### The isotopically pure lattice thermal conductivity at 300 K and basal-plane thermal expansion coefficient at 300 K of crystals that contain sulfur

Calculated isotopically pure lattice thermal conductivity at 300 K and basal-plane thermal expansion coefficient at 300 K are given for 12 crystals that contain sulfur. The calculations were done with PET-OMAD-S in UPET 0.3.1.

| crystal | lattice thermal conductivity at 300 K, single isotopes (W/(m K)) | basal-plane thermal expansion coefficient at 300 K (×10⁻⁶/K) |
|---|---|---|
| InTlS2 (R-3m) | 1.3 | 10 |
| RbBiS2 (R-3m) | 1.9 | 18 |
| KBiS2 (R-3m) | 2.0 | 22 |
| NaInS2 (R-3m) | 2.6 | 19 |
| RbYS2 (R-3m) | 4.2 | 14 |
| RbScS2 (R-3m) | 4.3 | 15 |
| KYS2 (R-3m) | 4.7 | 15 |
| CdZnS2 (P3m1) | 7.2 | 6 |
| MgCdSeS (P3m1) | 8.2 | 1 |
| Zn2TeS (R3m) | 10.2 | 2 |
| ZnBeS2 (P-4m2) | 33.9 | 6 |
| ZnBeS2 (P3m1) | 34.8 | 6 |

In most cases, a larger basal-plane thermal expansion coefficient at 300 K goes with a lower isotopically pure lattice thermal conductivity at 300 K. Exceptions may occur. Against this tendency, the isotopically pure lattice thermal conductivity at 300 K of NaInS2 (2.6 W/(m K)) is higher than that of InTlS2 (1.3 W/(m K)), although NaInS2 has a larger basal-plane thermal expansion coefficient at 300 K (19 ×10⁻⁶/K against 10 ×10⁻⁶/K).